For this exercise, the maximum gap near the Fermi level and defect formation energy of 14 point defects in crystals that contain tellurium were calculated with PBE+D3(BJ), using GPAW, and collected in the table below.

| crystal | crystal structure | defect | max. gap near the Fermi level (eV) | defect formation energy (eV) |
|---|---|---|---|---|
| WMoTeSe3 | P3m1 | Te-on-Mo antisite, cell of 24 atoms | 0.406 | 4.855 |
| Ga8Te3Se3S2 | Pm | S vacancy (site 1 of 2), cell of 31 atoms | 0.521 | 3.154 |
| W4TeSe7 | P3m1 | Se vacancy (site 5 of 7), cell of 35 atoms | 0.554 | 3.127 |
| BiSbTe3 | P2_1/m | Te vacancy (next to 3 Bi and 3 Sb), cell of 29 atoms | 0.208 | 1.894 |
| BiSb3Te6 | R3m | Sb vacancy (site 1 of 3), cell of 29 atoms | 0.324 | 1.730 |
| BiSb3Te5Se | Cm | Te vacancy (site 3 of 5), cell of 29 atoms | 0.202 | 1.578 |
| Ga2TeSe | P-6m2 | Se interstitial, cell of 33 atoms | 0.409 | 1.554 |
| Mo2TeSe3 | P3m1 | Cu interstitial, cell of 25 atoms | 0.256 | 1.523 |
| BiSb3Te3S3 | Cm | S vacancy (next to 2 Bi), cell of 29 atoms | 0.237 | 1.438 |
| Sb2Te2Se | P1 | Te vacancy (site 1 of 4), cell of 29 atoms | 0.235 | 1.405 |
| In4TeSeS2 | P3m1 | Te vacancy, −1.5% biaxial strain in the (0001) plane, cell of 31 atoms | 0.521 | 1.097 |
| Ga2TeS | P-6m2 | Ga interstitial, +1.5% biaxial strain in the (0001) plane, cell of 33 atoms | 0.265 | 1.023 |
| Sb2Te2S | P1 | Te-on-S antisite (site 1 of 3), cell of 30 atoms | 0.212 | 0.306 |
| Ga5InTe6 | Cm | In-on-Ga antisite (site 2 of 5), cell of 36 atoms | 0.698 | 0.234 |

- In this set, the defect formation energy ranged from 0.234 eV for the In-on-Ga antisite in Ga5InTe6 to 4.855 eV for the Te-on-Mo antisite in WMoTeSe3.
- Comparing the columns for maximum gap near the Fermi level and defect formation energy revealed no clear tendency in either direction.
- A useful comparison was that of the Te-on-Mo antisite in WMoTeSe3 with the Se interstitial in Ga2TeSe. Their maximum gaps near the Fermi level of 0.406 eV and 0.409 eV were almost equal, while their defect formation energies of 4.855 eV and 1.554 eV were not.
- We split the table into the 8 crystals that contain selenium and the others. The mean defect formation energy was 2.287 eV for the first group and 1.104 eV for the second.

We treated the defects as neutral and referred their energies to the pure elements as the source and sink of atoms.